The table below lists the maximum atomic spin moment and maximum gap near the Fermi level of 14 point defects in crystals that contain nitrogen, as calculated with WC in SIESTA 5.4.2. The structures used here had previously been relaxed with r2SCAN.

```
crystal	crystal structure	defect	max. spin moment of an atom (μB)	max. gap near the Fermi level (eV)
Na3BN2	P2_1/c	Na vacancy (4-fold site), cell of 23 atoms	0.2	1.86
YGa2N3	P3m1	Zn-doped, cell of 24 atoms	0.2	1.14
GaAlN2	Cm	C-doped, cell of 24 atoms	0.5	2.24
Sc4AlN5	I4/m	Sc vacancy, cell of 29 atoms	0.3	0.58
Ge2SnN4	Cc	12.5% Fe	3.4	0.57
YSc2In3N6	Cm	Sc vacancy (site 1 of 2), cell of 23 atoms	0.4	0.56
Si3Ge3N8	P-6	N-on-Ge antisite, cell of 28 atoms	0.4	0.25
Ag3SeNO3	R3c	Sn-doped, cell of 32 atoms	0.2	0.38
Hf2CN4	P-3m1	Bi-doped, cell of 28 atoms	0.1	2.03
LaTiNO2	I2_12_12_1	25% Cl	0.4	1.10
Sn3N4	Fd-3m	Sn vacancy (4-fold site), cell of 27 atoms	0.8	0.27
Si3N4	P6_3/m	Nb-doped, cell of 42 atoms	0.7	2.06
Hf3Si3N8	C2	N vacancy (site 4 of 4), cell of 27 atoms	0.4	1.24
Si2GeN4	P1	Si vacancy (site 8 of 8), cell of 27 atoms	0.8	2.38
```

The maximum gap near the Fermi level ranged from 0.25 eV for the N-on-Ge antisite in Si3Ge3N8 to 2.38 eV for the Si vacancy in Si2GeN4. The maximum gap near the Fermi level and the maximum atomic spin moment did not appear to be related in any clear way for these crystals. The crystals Ge2SnN4 with 12.5% Fe and the Sc vacancy in YSc2In3N6 had nearly the same maximum gap near the Fermi level (0.57 eV and 0.56 eV) but clearly different values of maximum atomic spin moment (3.4 μB and 0.4 μB).